Calculated refractive index, band gap and static permittivity of crystals that contain oxygen

The table covers 12 crystals that contain oxygen. Its columns give the refractive index, band gap and static permittivity, as calculated with LDA in Quantum ESPRESSO 7.5.

\begin{tabular}{lrrrr}
\hline
crystal & structure & long-wavelength refractive index & band gap (eV) & static relative permittivity \\
\hline
ZrO2 & P2\_1/c & 2.296 & 3.620 & 19.3 \\
Ba2CaWO6 & I4/m & 2.140 & 2.962 & 24.7 \\
YClO & P4/nmm & 2.123 & 4.699 & 15.0 \\
GeO2 & P4\_2/mnm & 2.075 & 1.879 & 13.3 \\
HfO2 & I4\_1/amd & 2.022 & 4.463 & 12.1 \\
KLaO2 & R-3m & 1.944 & 3.602 & 16.7 \\
BeO & rock salt & 1.909 & 8.606 & 198.0 \\
TiO2 & Fd-3m & 1.795 & 3.356 & 6.8 \\
MgSiO3 & R-3 & 1.783 & 6.417 & 9.4 \\
MgO & zinc blende & 1.745 & 3.751 & 5.8 \\
BeO & P4\_2/mnm & 1.736 & 7.524 & 6.6 \\
SiO2 & P4\_32\_12 & 1.529 & 5.580 & 4.2 \\
\hline
\end{tabular}

The static permittivity of BeO (rock salt) is 198.0. This is the highest value in the table. The static permittivity of SiO2 is the lowest, at 4.2. Most crystals with a higher refractive index also show a higher static permittivity. YClO and BeO (rock salt) are an exception. YClO has the higher refractive index (2.123 against 1.909). Yet its static permittivity is lower, at 15.0 against 198.0. The band gaps from LDA are usually smaller than the measured ones.